# Mean nearest-neighbour distance and density of crystals of four elements

I ran 15 crystals of four elements through GPAW 26.7.0 at the r2SCAN level. The table gives their mean nearest-neighbour distance and density. The mean atomic mass isn't a calculated result. It follows from the formula.

```
crystal                mean nearest-neighbour distance (Å)  mean atomic mass (u)  density (g/cm³)
KNaBeF4 (P6_3)                                        1.81                    21             2.29
Sr2ScNbO6 (P4/mmm)                                    2.13                    41             5.11
Al2CdS2O2 (Imma)                                      2.14                    37             4.35
KNa2PS4 (I-42m)                                       2.39                    31             2.03
GaInAsP (R3m)                                         2.44                    73             4.96
Ta2ReMoP4 (Pmm2)                                      2.46                    96            10.66
ZnSiSbAs (I2_12_12_1)                                 2.47                    73             4.96
ZnHg3Se2S2 (Cm)                                       2.48                   111             7.06
GeSb2Te2S2 (Cm)                                       2.55                    91             4.93
KAlTeS (Pmm2)                                         2.59                    56             2.92
HfTi2NbSi4 (Pmmm)                                     2.60                    60             6.37
TaWSi3Ge (Amm2)                                       2.65                    87            10.03
Al7Pt3WMo (P312)                                      2.68                    88             9.70
Cs2GaAuCl6 (Fm-3m)                                    2.69                    75             4.56
SrTl2PbI6 (C2/m)                                      3.29                   146             5.67
```

The density ranges from 2.03 g/cm³ for KNa2PS4 to 10.66 g/cm³ for Ta2ReMoP4. If you sort by mean atomic mass, the density mostly rises along with it. A higher mean atomic mass tends to mean a higher density.

It doesn't hold for every pair. GeSb2Te2S2 has a mean atomic mass of 91 u and HfTi2NbSi4 one of 60 u. Still, the density of GeSb2Te2S2 (4.93 g/cm³) is lower than that of HfTi2NbSi4 (6.37 g/cm³). Why is GeSb2Te2S2 less dense than HfTi2NbSi4 with heavier atoms? Its atoms take up more room, 30.6 Å³ against 15.6 Å³. Cs2GaAuCl6 and Sr2ScNbO6 are another exception. Cs2GaAuCl6 has the higher mean atomic mass, 75 u against 41 u. Still, its density is lower, 4.56 g/cm³ against 5.11 g/cm³. Volume per atom explains why Cs2GaAuCl6 is the less dense one. It is 27.1 Å³ for Cs2GaAuCl6 and 13.3 Å³ for Sr2ScNbO6. This outweighs the heavier atoms of Cs2GaAuCl6. I split the table. The 3 crystals that contain potassium average 2.41 g/cm³ in density. The remaining ones average 6.53 g/cm³.